### Table of maximum gap near the Fermi level and maximum atomic spin moment for point defects in crystals that contain oxygen

Listed here are 14 point defects in crystals that contain oxygen with their maximum gap near the Fermi level and maximum atomic spin moment, all calculated with LDA using SIESTA. The structures used had previously been relaxed with PBE.

| crystal | crystal structure | defect | max. gap near the Fermi level (eV) | max. spin moment of an atom (μB) |
|---|---|---|---|---|
| Cd2Sn3O8 | C2/m | Cd vacancy, cell of 25 atoms | 0.99 | 0.397 |
| MgO | I4/mmm | P-doped, +0.8% biaxial strain in the (001) plane, cell of 54 atoms | 2.38 | 0.477 |
| PbTiO3 | Cmm2 | P-doped, −2.4% biaxial strain in the (110) plane, cell of 40 atoms | 0.41 | 0.477 |
| GaIn3O6 | R3 | In vacancy (site 3 of 3), cell of 39 atoms | 0.76 | 0.501 |
| In2O3 | R-3c | In vacancy, cell of 29 atoms | 0.71 | 0.554 |
| Zr3HfO8 | Amm2 | Ta-doped, cell of 24 atoms | 3.79 | 0.565 |
| LiInSnO4 | Pmc2_1 | In vacancy, cell of 27 atoms | 1.22 | 0.634 |
| ZrHfO4 | P-4m2 | Zr vacancy, cell of 23 atoms | 3.28 | 0.659 |
| ZrHf3O8 | Pmm2 | Hf vacancy (site 1 of 2), cell of 23 atoms | 3.50 | 0.698 |
| MgZnO2 | Cm | 8.33% N | 1.27 | 0.711 |
| TiO2 | P3_121 | P-doped, cell of 27 atoms | 0.94 | 0.717 |
| K3Ta2NbO9 | P-3m1 | Ta vacancy, cell of 29 atoms | 1.29 | 0.955 |
| Li3PO4 | Pmn2_1 | P vacancy, cell of 31 atoms | 3.49 | 1.281 |
| Ti2MnNiO6 | R3 | Mn-on-Ni antisite, cell of 40 atoms | 0.47 | 4.144 |

Judged from this table, maximum gap near the Fermi level and maximum atomic spin moment are not related in any obvious manner. The values of maximum gap near the Fermi level span the interval between P-doped PbTiO3, with 0.41 eV, and Ta-doped Zr3HfO8, with 3.79 eV.